### Table of mean nearest-neighbour distance and in-plane Young's modulus for single layers

Listed below are 6 single layers with their mean nearest-neighbour distance and in-plane Young's modulus, all calculated in VASP 6.6.1 with PBEsol.

| crystal | mean nearest-neighbour distance (Å) | in-plane Young's modulus (N/m) |
|---|---|---|
| CdBr2 | 2.77 | 25.2 |
| In2TeSe | 2.70 | 45.9 |
| TiS3 | 2.24 | 92.2 |
| WTe2 | 2.71 | 95.8 |
| HfS3 | 2.33 | 98.3 |
| B6PN5 | 1.48 | 233.7 |

A higher in-plane Young's modulus mostly goes with a smaller mean nearest-neighbour distance. WTe2 has a higher in-plane Young's modulus than In2TeSe (95.8 N/m against 45.9 N/m). Its mean nearest-neighbour distance, at 2.71 Å, is nevertheless larger than the 2.70 Å of In2TeSe.